## Change in volume per atom and distance to the site's neighbours across point defects in crystals that contain copper

The table below gives change in volume per atom and distance to the site's neighbours for 8 point defects in crystals that contain copper, all calculated with PBEsol using GPAW 26.7.0.

```
crystal     crystal structure                                             defect  change in volume (%)  mean distance to neighbours (Å)
GaCuSe2                 I-42d  6.25% As, +1.2% biaxial strain in the (001) plane                   0.1                           2.3796
CdCu2SnTe4              I-42m                                            6.25% S                  -2.0                           2.4207
LiYCu4                  F-43m                         Cd-doped, cell of 24 atoms                   3.0                           2.6008
TaCu3S4                 P-43m                          P-doped, cell of 32 atoms                   0.3                           2.3269
Cu2HgGeS4               I-42m                         In-doped, cell of 32 atoms                   0.8                           2.5221
Al2NiCu                P4/mmm                                             25% Pt                   2.9                           2.5768
Al2Cu                  I4/mcm                         Li-doped, cell of 24 atoms                   0.6                           2.5580
NaCu4S4                 P-3m1                                              25% I                  12.1                           2.8255
```

Change in volume per atom ranges from -2.0 % for CdCu2SnTe4 with 6.25% S up to 12.1 % for NaCu4S4 with 25% I. Sorting by distance to the site's neighbours puts the crystals roughly, but not exactly, in order of rising change in volume per atom. One case against the trend: for CdCu2SnTe4 with 6.25% S the distance to the site's neighbours is 2.4207 Å and the change in volume per atom is -2.0 %, for P-doped TaCu3S4 the distance to the site's neighbours is 2.3269 Å and the change in volume per atom is 0.3 %. The larger distance to the site's neighbours here comes with the smaller change in volume per atom.